**A table of density of states near the Fermi level, maximum atomic spin moment and Fermi velocity for crystals that contain manganese**

I ran LDA calculations in VASP for 15 crystals that contain manganese, and the table below gives the density of states near the Fermi level, maximum atomic spin moment and Fermi velocity that came out of them. For the structures, I took the ones previously relaxed with PBEsol.

```
crystal	DOS within 0.2 eV of the Fermi level (states/eV per atom)	max. spin moment of an atom (μB)	mean Fermi velocity (×10⁵ m/s)
MnZnSeS (R3m)	0.60	3.972	2.962
MnTe (NiAs type)	0.73	3.426	2.448
MnBi (NiAs type)	0.63	3.216	4.649
MnCu3 (Cmmm)	0.51	3.093	3.962
MnS (NiAs type)	0.50	2.595	2.324
MnHgSeS (R3m)	0.54	2.407	2.745
MnFe2Si (Heusler)	1.04	2.338	1.310
Mn3Ga (I4/mmm)	1.05	2.253	2.443
MnFe (P4/nmm)	1.45	2.050	1.928
MnAl2Fe (P4/mmm)	0.86	2.013	2.640
Mn3Si (Fm-3m)	1.25	1.803	1.669
MnFe (CsCl type)	1.28	1.565	2.893
MnFeNi2 (I-4m2)	1.60	0.671	2.061
MnW (CsCl type)	1.54	0.139	2.931
Mn2CoIr (C2/m)	1.58	0.003	2.746
```

The maximum atomic spin moment tends to move opposite to the density of states near the Fermi level, in the sense that crystals whose density of states near the Fermi level is higher mostly have a smaller maximum atomic spin moment. An example that does not follow the pattern is MnZnSeS, whose density of states near the Fermi level of 0.60 states/eV per atom exceeds the 0.50 states/eV per atom of MnS, while the maximum atomic spin moment of MnZnSeS (3.972 μB) is larger than that of MnS (2.595 μB). Of all the crystals in the table, MnFeNi2 has the highest density of states near the Fermi level, at 1.60 states/eV per atom, while MnS has the lowest, at 0.50 states/eV per atom.